**Computed formation energy, density and band gap for crystals of space group Amm2**

The formation energy, density and band gap of 11 crystals of space group Amm2 were computed with rVV10. The unnamed code was used for all runs, and the table shows the results.

```
crystal    formation energy (eV/atom)  density (g/cm³)  band gap (eV)
AlGaBN3                         -0.60            3.358            2.0
Tl2ICl                          -0.99            6.622            1.4
B2PN                            -0.26            2.153            1.1
AlB2As3                          0.38            3.517            0.7
B2AsN                            0.12            3.285            0.5
AlB2Sb3                          0.76            4.302            0.3
ScZr2NbF6                       -2.56            4.599            0.0
ReMoO6                          -1.89            6.225            0.0
Sn2AsBr                         -0.29            5.553            0.0
B3SbN4                          -0.10            3.211            0.0
B2SbN                            0.57            3.720            0.0
```

Consider the series B2PN 1.1 eV, B2AsN 0.5 eV, B2SbN 0.0 eV. One element moves down its group, and the band gap goes down each time. In this table, the band gap and the density show no clear relation. The 3 crystals that contain aluminium have a mean band gap of 1.0 eV. The others have a mean of 0.4 eV.